For 10 crystals that contain zinc I computed mean nearest-neighbour distance and density at the r2SCAN level in the unnamed code. The table gives the values. The mean atomic mass is not a result of the calculations. It follows directly from the formula.

<table>
<tr><th>crystal</th><th>mean atomic mass (u)</th><th>mean nearest-neighbour distance (Å)</th><th>density (g/cm³)</th></tr>
<tr><td>Zn2CuAg (P4/mmm)</td><td>75.5</td><td>2.580</td><td>9.0</td></tr>
<tr><td>ZnHg2Pb3Te6 (P3m1)</td><td>154.5</td><td>2.882</td><td>6.5</td></tr>
<tr><td>ZnHgTeS (R3m)</td><td>106.4</td><td>2.464</td><td>6.5</td></tr>
<tr><td>BaZn3Ga (I4mm)</td><td>80.6</td><td>2.787</td><td>6.1</td></tr>
<tr><td>ZnGeN2 (P3m1)</td><td>41.5</td><td>1.870</td><td>6.0</td></tr>
<tr><td>ZnO (R3m)</td><td>40.7</td><td>1.971</td><td>5.7</td></tr>
<tr><td>Zn8SO7 (P3m1)</td><td>41.7</td><td>1.992</td><td>5.5</td></tr>
<tr><td>Mg2Zn3CdO6 (R3)</td><td>37.8</td><td>1.982</td><td>5.0</td></tr>
<tr><td>MgZn3F8 (Immm)</td><td>31.0</td><td>2.000</td><td>4.5</td></tr>
<tr><td>Mg3ZnSi2O8 (R-3m)</td><td>23.0</td><td>1.778</td><td>4.1</td></tr>
</table>

On the whole, a larger mean nearest-neighbour distance goes with a higher mean atomic mass in this table. MgZn3F8 and ZnGeN2 are an exception. MgZn3F8 has the larger mean nearest-neighbour distance (2.000 Å against 1.870 Å). Yet its mean atomic mass is lower, at 31.0 u against 41.5 u.